The density of states near the Fermi level, bulk modulus and density of crystals that contain aluminium

In this section we look at 12 crystals that contain aluminium, whose density of states near the Fermi level, bulk modulus and density were calculated with PBEsol in the unnamed plane-wave code and are given in the table below.

```
crystal      structure  DOS within 0.2 eV of the Fermi level (states/eV per atom)  bulk modulus (GPa)  density (g/cm³)
AlGa4P2N3          R3m                                                        0.0              125.32              4.7
SrAl2Ag         P4/mmm                                                        0.3               54.86              4.9
Al4Co2AgRu      I4/mmm                                                        0.4              178.51              7.1
TaAl2Ru3        P4/mmm                                                        0.4              236.76             10.6
Al3NiCu2        P4/mmm                                                        0.2              145.10              5.9
Ti5Al4Cu        P4/mmm                                                        0.8              123.91              4.4
AlCuPt2          I-4m2                                                        0.4              213.72             14.4
Al3CoRu2          Cmmm                                                        0.7              208.50              7.5
Al7Si           P4/mmm                                                        0.4               82.96              2.8
Nb3Al5          P4/mmm                                                        0.5              141.02              5.3
AlW2N         P6_3/mmc                                                        0.5              270.90             13.4
AlPt3       Cu3Au type                                                        0.7              253.86             17.5
```

We can see a general tendency here: where the bulk modulus is higher, the density is mostly higher as well. Ti5Al4Cu is one case that doesn't fit. Its bulk modulus of 123.91 GPa is higher than the 54.86 GPa of SrAl2Ag. Its density of 4.4 g/cm³ is lower than the 4.9 g/cm³ of SrAl2Ag. In the table, AlW2N has the highest bulk modulus and SrAl2Ag the lowest, with values of 270.90 GPa and 54.86 GPa respectively.